**Density and formation energy calculated for crystals of space group R3m**

The following table summarizes the density and formation energy of 9 crystals of space group R3m, as calculated with the unnamed plane-wave code at the PBEsol level.

| crystal | density (g/cm³) | formation energy (eV/atom) |
|---|---|---|
| HfWSiC | 11.9 | -0.3629 |
| TaNb5Fe7 | 9.8 | -0.1825 |
| GaBSb2 | 5.9 | 0.2939 |
| GdB3C3 | 5.5 | -0.1196 |
| Ga4As2PN | 5.1 | -0.1809 |
| AlGa3InAs5 | 5.1 | -0.2954 |
| NaTiO2 | 4.1 | -2.4911 |
| Al7Sb2As4P | 3.7 | -0.3263 |
| Si3C | 2.8 | 0.2602 |

When the formation energy is compared with the density, no clear pattern emerges. The lowest formation energy is obtained for NaTiO2, with -2.4911 eV/atom, and the highest for GaBSb2, with 0.2939 eV/atom.